Here we collect the surface energy and mean nearest-neighbour distance of 16 films with (110) faces. Every value was calculated with MACE-MPA-0, using MACE.

| crystal | crystal structure | film | surface energy (J/m²) | mean nearest-neighbour distance (Å) |
|---|---|---|---|---|
| FeNi2(110) | Pmmm | 4.0 Å | 1.832 | 2.420 |
| ZnCo2Sn(110) | P4/mmm | 6.4 Å | 1.041 | 2.546 |
| GaSb(110) | zinc blende | 8.6 Å | 0.418 | 2.657 |
| Mn2AlCo(110) | F-43m | 8.0 Å | 2.022 | 2.411 |
| Na2LiGaAs2(110) | Cmce | 9.2 Å | 0.508 | 2.684 |
| TiCu(110) | P4/nmm | 4.4 Å | 1.564 | 2.519 |
| PbSnS2(110) | Pmc2_1 | 14.8 Å | 0.207 | 2.649 |
| FeNi(110) | P4/mmm | 5.3 Å | 2.386 | 2.485 |
| CsRbSnBr6(110) | F-43m | 11.8 Å | 0.061 | 2.895 |
| CdSnP2(110) | I-42d | 8.3 Å | 0.528 | 2.543 |
| MnCo2Si(110) | Heusler | 7.9 Å | 1.960 | 2.379 |
| In2Si2O7(110) | C2/m | 5.1 Å | 0.863 | 1.735 |
| TiSiGe(110) | F222 | 6.3 Å | 1.602 | 2.488 |
| NiCu3Ru(110) | I4mm | 7.1 Å | 1.712 | 2.473 |
| LiInO(110) | P4/mmm | 8.6 Å | 0.568 | 2.088 |
| WAs(110) | I4_1md | 4.7 Å | 0.836 | 2.541 |

Of all the crystals in the table, FeNi(110) has the highest surface energy at 2.386 J/m², while CsRbSnBr6(110) has the lowest surface energy at 0.061 J/m². As a rule of thumb, the surface energy tends to be lower where the mean nearest-neighbour distance is larger. There are exceptions. Not all crystals follow this pattern. The mean nearest-neighbour distance is larger for FeNi(110) (2.485 Å) than for In2Si2O7(110) (1.735 Å), whereas the surface energy of FeNi(110) (2.386 J/m²) is higher than that of In2Si2O7(110) (0.863 J/m²).